A table of crystals that contain zirconium with their minimum optical phonon frequency and volume per atom

For this exercise, the minimum optical phonon frequency and volume per atom of 11 crystals that contain zirconium were calculated with MACE-MPA-0, using MACE, and collected in the table below.

| crystal | structure | min. optical phonon at Γ (cm⁻¹) | volume per atom (Å³) |
|---|---|---|---|
| Zr4GeO10 | I4/mmm | -221.5 | 11.1 |
| Zr6HfGeO16 | C2 | 63.2 | 11.6 |
| Zr2Hf2CN3 | P-3m1 | 92.3 | 12.3 |
| LiLaZrHfO6 | I-4 | -227.3 | 13.5 |
| Ba3ZrNb2O9 | P4/mmm | 60.1 | 14.7 |
| ZrTi2NbSi8 | Pmm2 | 80.6 | 15.1 |
| PbZrO3 | P4mm | -59.3 | 15.2 |
| ZrTaNbRu3 | P4mm | 56.0 | 16.7 |
| Zr2TiTa5Si4 | Cmm2 | 72.0 | 16.9 |
| ZrNb3O8 | Pmm2 | -25.9 | 18.6 |
| K2MgZrO4 | F-43m | -161.1 | 22.9 |

The volume per atom was largest for K2MgZrO4 and smallest for Zr4GeO10, with values of 22.9 Å³ and 11.1 Å³. The minimum optical phonon frequency did not follow the volume per atom in any clear way here. We split the table into the 3 crystals that contain hafnium and the others. The mean volume per atom was 12.5 Å³ for the first group and 16.4 Å³ for the second.

The negative entries in the table were imaginary frequencies written as negative numbers. They showed that the structure was not stable in this form.